Surface energy and maximum atomic spin moment across films with (10-10) faces

For 7 films with (10-10) faces, we calculated the surface energy and maximum atomic spin moment with PBE, using VASP, and collect the results here.

| crystal | crystal structure | film | surface energy (J/m²) | max. spin moment of an atom (μB) |
|---|---|---|---|---|
| NiCu3Pt2(10-10) | P-3m1 | 7.0 Å | 1.7 | 0.44 |
| Al2Co(10-10) | P-3m1 | 7.1 Å | 1.2 | 1.55 |
| CrSe(10-10) | NiAs type | 6.5 Å | 0.4 | 3.68 |
| NiAu(10-10) | R-3m | 6.5 Å | 1.0 | 0.69 |
| CoRh(10-10) | R-3m | 4.6 Å | 2.2 | 2.01 |
| Co(10-10) | P6_3/mmc | 8.6 Å | 2.3 | 1.81 |
| Ti2CrN3(10-10) | P-3m1 | 7.8 Å | 2.5 | 2.16 |

For these crystals, knowing the maximum atomic spin moment says little about the surface energy. In this set, the maximum atomic spin moment is largest for CrSe(10-10) (3.68 μB) and smallest for NiCu3Pt2(10-10) (0.44 μB).